This table holds the calculated volume per atom, bulk modulus, heat capacity at 300 K and elastic constant C11 of 12 crystals of two elements. The calculations were done in VASP 6.6.1 at the PBEsol level.

| crystal | structure | volume per atom (Å³) | bulk modulus (GPa) | isobaric heat capacity at 300 K (J/(K·mol of atoms)) | C11 (GPa) |
|---|---|---|---|---|---|
| TaW | CsCl type | 16.53 | 265.39 | 24.5 | 391 |
| AlOs | CsCl type | 13.43 | 255.95 | 22.9 | 378 |
| Cr3Ga | Pm-3n | 11.65 | 240.77 | 22.8 | 452 |
| SnO2 | Pa-3 | 11.17 | 211.59 | 19.0 | 344 |
| Ta3Nb | P4/mmm | 17.63 | 203.50 | 25.3 | 287 |
| GaNi | CsCl type | 11.86 | 176.62 | 24.9 | 199 |
| IrSn2 | fluorite | 21.33 | 128.83 | 24.9 | 184 |
| Si7Sn | P-43m | 21.59 | 83.84 | 20.7 | 137 |
| LaP | rock salt | 26.68 | 78.19 | 23.9 | 181 |
| BaSi2 | P4_332 | 24.64 | 58.20 | 23.2 | 90 |
| AgBr | rock salt | 22.82 | 52.50 | 26.2 | 78 |
| Sr2Bi | I4/mmm | 37.89 | 27.27 | 25.3 | 48 |

Looking at the bulk modulus column, the values range from 27.27 GPa for Sr2Bi up to 265.39 GPa for TaW. On the whole, a higher bulk modulus tends to come with a higher elastic constant C11. TaW and Cr3Ga go against this tendency. With a bulk modulus of 265.39 GPa, TaW is above Cr3Ga (240.77 GPa), while the elastic constant C11 of TaW, 391 GPa, is lower than that of Cr3Ga, 452 GPa.